Calculated volume per atom, band gap, lattice parameter c and density for crystals of space group Cmmm that contain oxygen

11 crystals of space group Cmmm that contain oxygen were calculated with optB88-vdW in SIESTA 5.4.2. The table gives their volume per atom, band gap, lattice parameter c and density.

| crystal | volume per atom (Å³) | band gap (eV) | c (Å) | density (g/cm³) |
|---|---|---|---|---|
| LaTaO4 | 15.0 | 2.232 | 3.321 | 7.072 |
| YTaO4 | 13.4 | 2.540 | 3.247 | 6.879 |
| Zn2PbO4 | 13.2 | 0.000 | 3.421 | 7.197 |
| LuTaO4 | 13.0 | 2.538 | 3.218 | 8.907 |
| Zn2SnO4 | 12.3 | 0.269 | 3.300 | 6.046 |
| ZrTiO4 | 11.8 | 2.015 | 3.141 | 4.753 |
| Zn2GeO4 | 10.9 | 0.735 | 3.120 | 5.817 |
| IrRuO4 | 10.8 | 0.000 | 3.170 | 9.178 |
| TaAlO4 | 10.6 | 1.816 | 3.014 | 7.103 |
| HfSiO4 | 10.4 | 1.790 | 2.989 | 7.196 |
| Zn2SiO4 | 10.0 | 1.839 | 2.964 | 5.308 |

Of all entries, LaTaO4 reaches the largest volume per atom (15.0 Å³), while Zn2SiO4 has the smallest (10.0 Å³). As a rule, the entries with larger volumes per atom also show larger lattice parameters c.

Compare LaTaO4 with Zn2PbO4: volume per atom 15.0 Å³ and 13.2 Å³, lattice parameter c 3.321 Å and 3.421 Å. Here the larger volume per atom comes with the smaller lattice parameter c. Zn2SiO4 10.0 Å³, Zn2GeO4 10.9 Å³, Zn2SnO4 12.3 Å³, Zn2PbO4 13.2 Å³. The volume per atom increases at every step down the group.